Results for crystals that contain oxygen: volume per atom and maximum atomic spin moment

We report the volume per atom and maximum atomic spin moment of 16 crystals that contain oxygen. All values were computed with PBE+U in VASP 6.6.1.

```
crystal,structure,volume per atom (Å³),max. spin moment of an atom (μB)
CoNi3O6,Pm,10.1,2.1
Na3LiMn8O16,Pm,10.5,3.9
VIr2O6,P4_2/mnm,10.8,1.3
Mg2Nb2VO8,C2/c,11.7,2.6
La2Gd2Ni3O10,I4/mmm,12.0,6.8
MgCoSnO4,Pnma,12.2,2.7
EuTiO3,I4/mcm,12.2,6.7
YGa4Fe3O12,C2,12.5,4.3
KMn4O5F,P-4m2,12.7,4.2
BaLa2Co2O7,Cmcm,13.4,2.9
Ca2V2CoO8,Cmce,13.5,2.7
Sr6Cr5O15,C2,13.6,2.8
V2MnPb3O9,Cmcm,13.8,4.6
Tl2Ni2Si2O7,Ama2,14.7,1.8
KMn2Mo2O10,C2/m,16.3,3.8
Cr2PbO4,Ama2,16.7,3.0
```

In this set, the volume per atom does not follow the maximum atomic spin moment in any clear way.